**Minimum direct gap and maximum zone-centre phonon frequency without LO shift for crystals that contain selenium**

The minimum direct gap and maximum zone-centre phonon frequency without LO shift given below for 7 crystals that contain selenium were obtained from PBEsol calculations performed with the unnamed code.

| crystal | minimum direct gap (eV) | max. phonon at Γ, no LO shift (cm⁻¹) |
|---|---|---|
| Al2Se3 (I4_1md) | 2.40 | 454 |
| In2Se3 (Pnma) | 0.89 | 247 |
| ZrSeO (half-Heusler) | 1.31 | 263 |
| AgBSe2 (I-42d) | 1.63 | 579 |
| CaSeO4 (I4_1/a) | 3.59 | 836 |
| AlCuSe2 (P6_3/mmc) | 1.12 | 389 |
| Ga2TeSeS (Cc) | 1.83 | 352 |

Across the table, the minimum direct gap is largest for CaSeO4 (3.59 eV) and smallest for In2Se3 (0.89 eV). On the whole, the minimum direct gap tends to be larger where the maximum zone-centre phonon frequency without LO shift is higher. AgBSe2 and Al2Se3 depart from this trend: AgBSe2 has the higher maximum zone-centre phonon frequency without LO shift (579 cm⁻¹ against 454 cm⁻¹), yet its minimum direct gap is smaller (1.63 eV against 2.40 eV).